Each of the 9 oxygen interstitials in the table has its maximum shift of a host atom and defect formation energy listed, as calculated with MACE-MPA-0 in MACE 0.3.16.

```
crystal,crystal structure,defect,max. shift of a host atom (Å),defect formation energy (eV)
Ti,P6/mmm,"O interstitial, cell of 37 atoms",0.12,-5.88
ZrSiC2,R3m,"O interstitial, cell of 29 atoms",0.64,-3.56
Hf2SiGeTe2,P-4m2,"O interstitial, cell of 25 atoms",0.31,-2.58
Y3InN4,Cmmm,"O interstitial, cell of 33 atoms",0.41,0.03
BaTiO3,P4mm,"O interstitial, −1% biaxial strain in the (001) plane, cell of 31 atoms",0.75,1.56
TiB2,P6/mmm,"O interstitial, cell of 25 atoms",0.15,1.78
HfO2,P2_1/c,"O interstitial, cell of 25 atoms",0.85,1.82
Hf2SiGeO8,I-4,"O interstitial, cell of 25 atoms",0.81,2.53
MgO,rock salt,"O interstitial, cell of 55 atoms",0.69,7.83
```

Crystals with a higher defect formation energy mostly have a larger maximum shift of a host atom as well. Compare the O interstitial in TiB2 with the O interstitial in ZrSiC2. With 1.78 eV, the O interstitial in TiB2 has a higher defect formation energy than the O interstitial in ZrSiC2 (-3.56 eV), and still its maximum shift of a host atom of 0.15 Å is smaller than that of the O interstitial in ZrSiC2, which is 0.64 Å.

Likewise, the O interstitial in MgO has a higher defect formation energy than the O interstitial in HfO2 (7.83 eV and 1.82 eV), but the maximum shift of a host atom of the O interstitial in MgO is smaller, at 0.69 Å for the O interstitial in MgO against 0.85 Å for the O interstitial in HfO2. The highest defect formation energy in the table belongs to the O interstitial in MgO, at 7.83 eV. At the other end is the O interstitial in Ti, with -5.88 eV.